# Calculated c-axis product of resistivity and mean free path, shear modulus, Poisson's ratio and maximum zone-centre phonon frequency without LO shift of crystals that contain zinc

For 11 crystals that contain zinc we calculated the c-axis product of resistivity and mean free path, shear modulus, Poisson's ratio and maximum zone-centre phonon frequency without LO shift with PBEsol, using the unnamed plane-wave code, and collected the results in the table below.

| crystal | c-axis product of resistivity and mean free path (×10⁻¹⁶ Ω m²) | shear modulus (GPa) | Poisson's ratio | max. phonon at Γ, no LO shift (cm⁻¹) |
|---|---|---|---|---|
| Y3Zn2Au (P4/mmm) | 18.84 | 36 | 0.29 | 163.16 |
| SrMg2ZnIn (I4mm) | 12.19 | 13 | 0.35 | 233.77 |
| Zn2CuPd (P4/mmm) | 8.02 | 32 | 0.40 | 204.30 |
| BaZn2Ni (R3m) | 20.14 | 18 | 0.35 | 222.29 |
| Y3Zn2Ag (P4/mmm) | 20.20 | 34 | 0.29 | 150.95 |
| Zn2CuAg (P4/mmm) | 8.88 | 34 | 0.38 | 193.07 |
| Y3Zn2Pd (P4/mmm) | 26.31 | 37 | 0.29 | 175.40 |
| CaZn3Ga (I4mm) | 10.06 | 27 | 0.31 | 221.50 |
| SrZnCuGe2 (I-4m2) | 21.95 | 46 | 0.24 | 224.75 |
| Zn3Pt (P-6m2) | 9.22 | 45 | 0.34 | 222.83 |
| Sc2ZnGa (P4/mmm) | 14.71 | 48 | 0.26 | 281.11 |

- Of the crystals listed, Y3Zn2Pd has the largest c-axis product of resistivity and mean free path (26.31 ×10⁻¹⁶ Ω m²) and Zn2CuPd the smallest (8.02 ×10⁻¹⁶ Ω m²).
- Across the table, a higher Poisson's ratio tends to go with a smaller c-axis product of resistivity and mean free path.
- Compare BaZn2Ni with CaZn3Ga. Although BaZn2Ni has the higher Poisson's ratio (0.35, against 0.31), its c-axis product of resistivity and mean free path of 20.14 ×10⁻¹⁶ Ω m² is larger than the 10.06 ×10⁻¹⁶ Ω m² of CaZn3Ga.
- If you separate the 3 crystals that contain yttrium from the others, their mean c-axis product of resistivity and mean free path is 21.78 ×10⁻¹⁶ Ω m², against 13.15 ×10⁻¹⁶ Ω m² for the remainder.